Using VASP 6.6.1 with PBEsol, the maximum zone-centre phonon frequency without LO shift, effective hole mass, minimum optical phonon frequency and shear modulus were calculated for 8 crystals that contain aluminium, and the table below presents them side by side.

| crystal | structure | max. phonon at Γ, no LO shift (cm⁻¹) | hole mass (mₑ) | min. optical phonon at Γ (cm⁻¹) | shear modulus (GPa) |
|---|---|---|---|---|---|
| ScAlO3 | Cm | 837.5 | 3.247 | 143.2 | 76 |
| MgAl4HgO8 | F-43m | 811.2 | 0.879 | 118.5 | 73 |
| YScAl2N4 | P2/m | 676.1 | 0.459 | 120.9 | 129 |
| YScAl2N4 | C2/m | 665.0 | 0.464 | 187.7 | 116 |
| AlIn4N5 | C2/m | 585.5 | 0.504 | 113.4 | 114 |
| AlPS4 | I-4 | 540.6 | 0.888 | 101.3 | 16 |
| AlGaS3 | R32 | 394.6 | 0.592 | 99.7 | 44 |
| Al4GaAs5 | Imm2 | 361.3 | 0.202 | 67.5 | 40 |

Crystals with a higher shear modulus tend to have a higher minimum optical phonon frequency as well, although this is a tendency rather than a strict rule. Compare YScAl2N4 (P2/m) with ScAlO3: YScAl2N4 (P2/m) has the higher shear modulus, 129 GPa against 76 GPa, while its minimum optical phonon frequency of 120.9 cm⁻¹ is lower than the 143.2 cm⁻¹ of ScAlO3. The shear modulus ranges from 16 GPa for AlPS4 up to 129 GPa for YScAl2N4 (P2/m), so these two crystals mark the lowest and the highest shear modulus in the table.